Minimum direct gap and electron affinity for a set of films with (100) faces that contain oxygen

For this report I calculated the minimum direct gap and electron affinity of 6 films with (100) faces that contain oxygen, using r2SCAN in the unnamed plane-wave code, and the results are gathered in the table below. Before these calculations, the structures were relaxed using a different method, PBE.

| crystal | crystal structure | film | minimum direct gap (eV) | electron affinity (eV) |
|---|---|---|---|---|
| SnO2(100) | P4_2/nmc | 10.8 Å | 0.94 | 6.210 |
| TiWO5(100) | Pmn2_1 | 3.8 Å | 3.06 | 4.226 |
| SrTiO3(100) | I4/mcm | 11.1 Å | 2.92 | 3.582 |
| SrCaTi2O6(100) | I-42m | 10.9 Å | 2.97 | 3.521 |
| KLaHf2O6(100) | Imm2 | 11.7 Å | 4.28 | 1.951 |
| Al2O3(100) | Pbcn | 14.2 Å | 4.77 | 1.679 |

Looking at the minimum direct gap, the two ends of the range are Al2O3(100) at 4.77 eV and SnO2(100) at 0.94 eV. There is a general tendency for the minimum direct gap to be smaller where the electron affinity is larger. TiWO5(100) and SrTiO3(100) are a case where the tendency fails, since TiWO5(100) has the larger electron affinity (4.226 eV compared with 3.582 eV) but a minimum direct gap that is larger (3.06 eV compared with 2.92 eV).